Elastic constant C33, static permittivity, band gap and Young's modulus of crystals that contain indium

This table gives elastic constant C33, static permittivity, band gap and Young's modulus for 8 crystals that contain indium. The values are not measured. They were calculated with LDA, using VASP.

| crystal | structure | C33 (GPa) | static relative permittivity | band gap (eV) | Young's modulus (GPa) |
|---|---|---|---|---|---|
| Al2InP3 | I-4m2 | 117 | 11 | 1.4 | 107 |
| Al2InP3 | P3m1 | 158 | 11 | 1.1 | 107 |
| ScInO3 | R3c | 241 | 16 | 3.0 | 195 |
| AlIn3O6 | R3 | 253 | 12 | 1.9 | 215 |
| AlInO3 | R3c | 264 | 13 | 2.6 | 274 |
| AlInO3 | R32 | 309 | 12 | 2.7 | 250 |
| YScInN3 | P3m1 | 359 | 44 | 1.1 | 283 |
| ScAlInN3 | P3m1 | 459 | 32 | 1.6 | 337 |

For the 3 crystals that contain scandium, the mean Young's modulus is 272 GPa, compared with 191 GPa for the others. Crystals with a higher Young's modulus mostly have a higher elastic constant C33 as well. This is a tendency, not a strict rule. AlInO3 (R3c) and AlInO3 (R32) do not follow this tendency. AlInO3 (R3c) has the higher Young's modulus (274 GPa against 250 GPa), but its elastic constant C33 is lower (264 GPa against 309 GPa). Measured band gaps are usually larger than those calculated with LDA.